Calculations with PBEsol in GPAW 26.7.0 give the volume per atom and minimum direct gap for each of the 8 crystals of space group Pm that contain nitrogen in the table.

\begin{tabular}{lrr}
\hline
crystal & volume per atom (Å³) & minimum direct gap (eV) \\
\hline
K2PNO6 & 17.157 & 3.1 \\
HfSiGeN4 & 13.050 & 2.2 \\
ScAl2InN4 & 12.426 & 2.2 \\
Ge2SnN4 & 13.660 & 1.1 \\
Rb2PNO6 & 19.336 & 3.0 \\
Cs2PNO6 & 22.363 & 3.0 \\
Na2PNO6 & 13.890 & 3.1 \\
Sc3BN4 & 11.930 & 0.9 \\
\hline
\end{tabular}

On the whole, the volume per atom and the minimum direct gap rise together: where the volume per atom is larger, the minimum direct gap is mostly larger too. An exception can be seen in Rb2PNO6 and Na2PNO6. With a volume per atom of 19.336 Å³ against 13.890 Å³, Rb2PNO6 has the larger volume per atom, and still its minimum direct gap is smaller: 3.0 eV against 3.1 eV for Na2PNO6.

Cs2PNO6 and K2PNO6 also go against the tendency. The volume per atom of Cs2PNO6 is larger, 22.363 Å³ compared with 17.157 Å³, but its minimum direct gap is smaller, with 3.0 eV against 3.1 eV for K2PNO6. A mean volume per atom of 18.186 Å³ is found for the 4 crystals that contain oxygen, against 12.767 Å³ for the remaining ones.